A table of point defects in crystals that contain bismuth with their maximum shift of a host atom, gap between filled and empty levels and outward shift of the neighbours

The table below lists the maximum shift of a host atom, gap between filled and empty levels and outward shift of the neighbours of 16 point defects in crystals that contain bismuth, all calculated with PBEsol in GPAW.

| crystal | crystal structure | defect | max. shift of a host atom (Å) | gap between filled and empty levels (eV) | mean outward shift of neighbours (Å) |
|---|---|---|---|---|---|
| ScGeBiTe4 | – | Bi-on-Sc antisite, sheet, cell of 28 atoms | 0.3 | 0.943 | 0.2 |
| BiSbTe3 | – | Bi-on-Sb antisite, sheet, cell of 20 atoms | 0.1 | 0.847 | 0.1 |
| Cs2AgBiF6 | Fm-3m | Ag-on-Cs antisite, cell of 30 atoms | 0.9 | 2.230 | 0.0 |
| InBiSe3 | – | Se vacancy (next to 2 Bi and 1 In), sheet, cell of 19 atoms | 0.4 | 0.146 | 0.0 |
| Bi2BrClO2 | – | Br-on-Cl antisite, sheet, cell of 24 atoms | 0.0 | 2.615 | 0.0 |
| Y2NiPdBi2 | R3m | Ni-on-Pd antisite, cell of 24 atoms | 0.1 | 0.109 | 0.0 |
| ScBiTe2Se | – | Te vacancy (next to 1 Bi and 2 Sc), sheet, cell of 19 atoms | 0.5 | 0.143 | -0.1 |
| InBi2SbTe6 | – | Te vacancy (site 5 of 6), sheet, cell of 19 atoms | 0.2 | 0.043 | -0.1 |
| NaBiSe2 | R3m | Se-on-Bi antisite, cell of 32 atoms | 0.1 | 0.000 | -0.1 |
| GeBiSbTe4 | – | Bi-on-Te antisite (next to 3 Bi), sheet, cell of 28 atoms | 0.1 | 0.000 | -0.1 |
| SrBi2Te4 | – | Te vacancy (6-fold site), sheet, cell of 27 atoms | 0.3 | 0.028 | -0.1 |
| BiSbTe2Se | – | Se vacancy (next to 2 Bi and 4 Sb), sheet, cell of 19 atoms | 0.2 | 0.258 | -0.1 |
| BiSbTeSe2 | – | Te vacancy (next to 4 Bi and 2 Sb), sheet, cell of 19 atoms | 0.3 | 0.000 | -0.1 |
| Al8BiAs7 | Pmm2 | Al vacancy (site 3 of 6), cell of 31 atoms | 0.3 | 0.000 | -0.2 |
| MnBi2Te4 | – | Mn-on-Bi antisite, sheet, cell of 28 atoms | 0.4 | 0.000 | -0.3 |
| Bi2Sb2Te5Se | – | Bi vacancy (next to 2 Se and 4 Te), sheet, cell of 19 atoms | 1.8 | 0.000 | -0.3 |

There is a clear tendency here: where the gap between filled and empty levels is larger, the outward shift of the neighbours is usually larger too. An exception appears with the Se vacancy in BiSbTe2Se and the Ni-on-Pd antisite in Y2NiPdBi2. Although the Se vacancy in BiSbTe2Se has the larger gap between filled and empty levels (0.258 eV against 0.109 eV), its outward shift of the neighbours of -0.1 Å is smaller than the 0.0 Å of the Ni-on-Pd antisite in Y2NiPdBi2.